**Computed density of states near the Fermi level and substitution energy for a set of tin-doped crystals**

This table summarises the density of states near the Fermi level and substitution energy of 15 tin-doped crystals. Each value comes from a PBE calculation run in GPAW.

| crystal | crystal structure | defect | DOS within 0.4 eV of the Fermi level (states/eV per atom) | substitution energy (eV) |
|---|---|---|---|---|
| SiGe | Iba2 | Sn-doped, cell of 32 atoms | 0.158 | 0.247 |
| NaAlSi | Cmme | Sn-doped, −1% biaxial strain in the (110) plane, cell of 24 atoms | 0.159 | 0.134 |
| MoSiGe | I4mm | Sn-doped, cell of 27 atoms | 0.199 | 1.023 |
| WSiGe | I4mm | Sn-doped, cell of 27 atoms | 0.216 | 1.167 |
| Al6Re | Cmcm | Sn-doped, cell of 28 atoms | 0.265 | 1.040 |
| YCuAs2 | P4/nmm | Sn-doped, cell of 32 atoms | 0.285 | 1.450 |
| Al3Ru2 | I4/mmm | Sn-doped, cell of 25 atoms | 0.287 | 1.118 |
| ZnAl4Pd | I422 | Sn-doped, cell of 24 atoms | 0.323 | 1.197 |
| Zr2HfN3 | P-3m1 | Sn-doped, cell of 24 atoms | 0.324 | 6.099 |
| Pt3SiGe | Cmcm | Sn-doped, cell of 30 atoms | 0.330 | 0.183 |
| HfTi2CN2 | I4/mmm | Sn-doped, cell of 30 atoms | 0.345 | 5.596 |
| ZrTiN2 | R-3m | Sn-doped, cell of 28 atoms | 0.374 | 6.053 |
| Ti6Al16Pt7 | Fm-3m | Sn-doped, cell of 29 atoms | 0.384 | 1.598 |
| TiTaAl4 | Imma | Sn-doped, cell of 24 atoms | 0.501 | 1.186 |
| Nb4FeSi | P4/mcc | Sn-doped, cell of 24 atoms | 1.010 | 2.110 |

At 6.099 eV, the substitution energy of Sn-doped Zr2HfN3 is the highest in the set. At the other end, Sn-doped NaAlSi has a substitution energy of 0.134 eV. The density of states near the Fermi level and the substitution energy broadly move together: crystals with a higher density of states near the Fermi level mostly show a higher substitution energy. Compare Sn-doped Pt3SiGe with Sn-doped WSiGe: the former has the higher density of states near the Fermi level, at 0.330 states/eV per atom against 0.216 states/eV per atom, but its substitution energy of 0.183 eV is lower than the 1.167 eV of Sn-doped WSiGe. For the 3 entries that contain nitrogen, the mean substitution energy comes to 5.916 eV. For all other entries it is 1.038 eV.

The defects are neutral, and their energies are for atoms exchanged with the pure elements.